## Computed values of shear modulus and lattice parameter a for crystals of space group Fm-3m that contain barium

For 16 crystals of space group Fm-3m that contain barium, the shear modulus and lattice parameter a were computed at the PBEsol level with VASP 6.6.1. The results are collected in the table. The column of mean atomic masses is taken from the formulas and does not stem from the calculations.

```
crystal    mean atomic mass (u)  shear modulus (GPa)   a (Å)
BaSrHf2O6                    68                  109   8.252
CsBa3                       136                    3  10.125
Ba2TiMoO6                    51                  108   7.984
BaSrZr2O6                    50                   97   8.326
BaCaSn2O6                    51                   92   8.153
Ba2ZrPbO6                    67                   80   8.466
BaSn2PbO6                    68                   92   8.211
BaSrTi2O6                    42                  117   7.885
Ba2TaSnO6                    67                   68   8.419
Ba2ZrTaO6                    64                   93   8.273
BaTi2PbO6                    54                  107   7.907
Ba2BiPO6                     61                   73   8.121
Ba2HgTeO6                    70                   33   8.460
Ba3Li                       105                    4   9.172
BaSr3                       100                    6   9.465
Cs3Ba                       134                    1  11.324
```

The shear modulus ranges from 1 GPa for Cs3Ba to 117 GPa for BaSrTi2O6. Where the shear modulus is higher, the lattice parameter a is, as a rule, smaller. This tendency is not followed by BaSrZr2O6 and Ba2BiPO6. Although BaSrZr2O6 has the higher shear modulus (97 GPa against 73 GPa), its lattice parameter a is larger (8.326 Å against 8.121 Å). When the 12 crystals that contain oxygen are taken separately, their mean shear modulus is 89 GPa, against 4 GPa for all others.